Calculated lattice parameter a, Poisson's ratio and Young's modulus for crystals of the CsCl type

The table below lists the lattice parameter a, Poisson's ratio and Young's modulus of 13 crystals of the CsCl type, all calculated with PBEsol in ABINIT.

| crystal | a (Å) | Poisson's ratio | Young's modulus (GPa) |
|---|---|---|---|
| NbV | 3.1287 | 0.449 | 57 |
| ZnAu | 3.1268 | 0.420 | 69 |
| MgAu | 3.2586 | 0.346 | 86 |
| LiZr | 3.3228 | 0.328 | 63 |
| LuAu | 3.4766 | 0.327 | 112 |
| AlIr | 2.9920 | 0.324 | 265 |
| ZrRu | 3.2323 | 0.313 | 223 |
| AlRh | 2.9726 | 0.297 | 258 |
| HfOs | 3.2239 | 0.280 | 315 |
| CsAu | 4.1728 | 0.272 | 21 |
| LaMg | 3.9066 | 0.261 | 53 |
| CaIn | 3.7955 | 0.245 | 59 |
| LiIn | 3.3523 | 0.237 | 55 |

Among these crystals, CsAu has the largest lattice parameter a (4.1728 Å). The smallest value, 2.9726 Å, is found for AlRh. As a general pattern, the lattice parameter a tends to be smaller where the Young's modulus is higher. Some crystals may not follow it. Exceptions do occur, such as LuAu compared with NbV. With 112 GPa against 57 GPa, LuAu has the higher Young's modulus, but its lattice parameter a (3.4766 Å) is larger than that of NbV (3.1287 Å). Likewise, comparing ZrRu and ZnAu shows that the tendency does not always hold. The Young's modulus is higher for ZrRu (223 GPa) than for ZnAu (69 GPa), but the lattice parameter a is larger for ZrRu (3.2323 Å) than for ZnAu (3.1268 Å).